For this table we took 7 crystals that contain nitrogen and ran PET-OMAD-S calculations in UPET to get their transverse speed of sound, mean nearest-neighbour distance, formation energy and longitudinal speed of sound.

```json
[
  {"crystal": "Y2Sc3AlN6 (Cm)", "transverse speed of sound (km/s)": 5.0, "mean nearest-neighbour distance (Å)": 2.16, "formation energy (eV/atom)": -1.7547, "longitudinal speed of sound (km/s)": 8.347},
  {"crystal": "LaSc3N4 (Cmmm)", "transverse speed of sound (km/s)": 4.3, "mean nearest-neighbour distance (Å)": 2.29, "formation energy (eV/atom)": -1.6632, "longitudinal speed of sound (km/s)": 7.539},
  {"crystal": "Sc3In2N5 (R-3m)", "transverse speed of sound (km/s)": 4.2, "mean nearest-neighbour distance (Å)": 2.26, "formation energy (eV/atom)": -1.1777, "longitudinal speed of sound (km/s)": 7.397},
  {"crystal": "ZrHf3Ta2N6 (C2)", "transverse speed of sound (km/s)": 3.3, "mean nearest-neighbour distance (Å)": 2.20, "formation energy (eV/atom)": -1.7196, "longitudinal speed of sound (km/s)": 5.854},
  {"crystal": "HfZnN2 (I4_1/amd)", "transverse speed of sound (km/s)": 3.2, "mean nearest-neighbour distance (Å)": 2.18, "formation energy (eV/atom)": -1.0554, "longitudinal speed of sound (km/s)": 5.820},
  {"crystal": "TiMo2N3 (P2/m)", "transverse speed of sound (km/s)": 3.1, "mean nearest-neighbour distance (Å)": 2.10, "formation energy (eV/atom)": -0.8291, "longitudinal speed of sound (km/s)": 7.009},
  {"crystal": "HfN (zinc blende)", "transverse speed of sound (km/s)": 2.6, "mean nearest-neighbour distance (Å)": 2.11, "formation energy (eV/atom)": -1.6020, "longitudinal speed of sound (km/s)": 5.137}
]
```

The highest transverse speed of sound in the table belonged to Y2Sc3AlN6 (5.0 km/s), and the lowest transverse speed of sound belonged to HfN (2.6 km/s). On the whole, transverse speed of sound and longitudinal speed of sound moved together here. Where the transverse speed of sound was higher, the longitudinal speed of sound was mostly higher. An exception we marked was ZrHf3Ta2N6. Its transverse speed of sound of 3.3 km/s was higher than the 3.1 km/s of TiMo2N3, but its longitudinal speed of sound of 5.854 km/s came out lower than the 7.009 km/s of TiMo2N3. When we split the table, the 3 crystals that contain scandium averaged a transverse speed of sound of 4.5 km/s and the rest one of 3.0 km/s.